Collected here are 15 films that contain gallium together with their ionisation energy and minimum direct gap, as calculated in CP2K with LDA. The calculations use crystal structures that had already been relaxed with another method, r2SCAN.

| crystal | crystal structure | film | ionisation energy (eV) | minimum direct gap (eV) |
|---|---|---|---|---|
| AlGa4Sb5(100) | Imm2 | 8.8 Å | 4.7 | 0.7 |
| GaAgO2(11-20) | R-3m | 4.5 Å | 5.7 | 0.8 |
| Ga3In2SbAs4(11-20) | R3m | 8.4 Å | 5.0 | 0.9 |
| AlGaInAs3(10-10) | P6_3mc | 7.1 Å | 5.0 | 0.9 |
| GaAlAs2(100) | Pmn2_1 | 12.2 Å | 5.2 | 1.0 |
| Ga5As2P3(100) | C2 | 17.5 Å | 4.8 | 1.1 |
| AlGaAsP(11-20) | P3m1 | 9.8 Å | 5.4 | 1.4 |
| GaIn3Te2Se2(100) | C2 | 4.1 Å | 5.4 | 1.5 |
| Al3Ga2As5(11-20) | R3m | 8.0 Å | 5.3 | 1.5 |
| GaAlP2(11-20) | P3m1 | 9.6 Å | 5.7 | 1.7 |
| AlGa2As3(11-20) | P3m1 | 4.0 Å | 5.4 | 1.8 |
| Ga2InP3(110) | Cmc2_1 | 3.9 Å | 5.9 | 2.2 |
| GaAlN2(100) | Pca2_1 | 8.2 Å | 5.9 | 2.2 |
| ScGaO3(001) | Pnma | 7.5 Å | 6.9 | 2.8 |
| Al2GaB3N6(10-10) | P31m | 8.6 Å | 5.4 | 2.8 |

Of the crystals in the table, ScGaO3(001) has the highest ionisation energy, at 6.9 eV, while AlGa4Sb5(100) has the lowest, at 4.7 eV. The ionisation energy and the minimum direct gap largely go together: a higher ionisation energy usually comes with a larger minimum direct gap. GaAgO2(11-20) and Al3Ga2As5(11-20) provide a counterexample. The ionisation energy of GaAgO2(11-20) is higher (5.7 eV against 5.3 eV), but the minimum direct gap of GaAgO2(11-20) is smaller (0.8 eV against 1.5 eV).